The values in the table are the longitudinal speed of sound, lattice parameter c, Poisson's ratio and bulk modulus of 6 crystals of space group P-62m that contain fluorine, each calculated with SevenNet-0 in SevenNet.

| crystal | longitudinal speed of sound (km/s) | c (Å) | Poisson's ratio | bulk modulus (GPa) |
|---|---|---|---|---|
| ThCs2F6 | 3.29 | 3.912 | 0.328 | 40.24 |
| ThRb2F6 | 3.49 | 3.876 | 0.318 | 41.38 |
| ThK2F6 | 3.71 | 3.856 | 0.318 | 41.84 |
| ThNa2F6 | 3.82 | 3.843 | 0.319 | 50.03 |
| Mg2SnF6 | 4.85 | 5.463 | 0.329 | 57.67 |
| Zn2SnF6 | 4.53 | 5.563 | 0.364 | 67.49 |

Crystals with a higher longitudinal speed of sound mostly had a higher bulk modulus as well. A counterexample came from Mg2SnF6 and Zn2SnF6: with 4.85 km/s the longitudinal speed of sound of Mg2SnF6 was higher than the 4.53 km/s of Zn2SnF6, but its bulk modulus of 57.67 GPa was lower than 67.49 GPa. No crystal in the table exceeded the bulk modulus of Zn2SnF6, which came to 67.49 GPa, and none fell below the 40.24 GPa of ThCs2F6. Where only one element changed, moving down its group, the bulk modulus went down steadily: ThNa2F6 50.03 GPa, ThK2F6 41.84 GPa, ThRb2F6 41.38 GPa, ThCs2F6 40.24 GPa.